## Calculated densities of states near the Fermi level of crystals of space group P4mm

The following table contains calculated values of the densities of states near the Fermi level for 6 crystals of space group P4mm. The calculations were performed in GPAW with r2SCAN+D3(BJ). The values of mean atomic mass were taken from the formulas and are not outputs of the calculations.

```
crystal    mean atomic mass (u)  DOS within 0.2 eV of the Fermi level (states/eV per atom)
ZnCu2SnO4                 46.90                                                       0.25
CuSnO2                    53.56                                                       0.28
ZnCuSn2O4                 53.79                                                       0.21
CuSn3O4                   60.46                                                       0.20
Cu2TeS                    71.69                                                       0.62
In2BiAs                  128.39                                                       0.22
```

The highest density of states near the Fermi level in the table belongs to Cu2TeS (0.62 states/eV per atom). The lowest belongs to CuSn3O4 (0.20 states/eV per atom). From these data, no systematic connection between density of states near the Fermi level and mean atomic mass can be identified.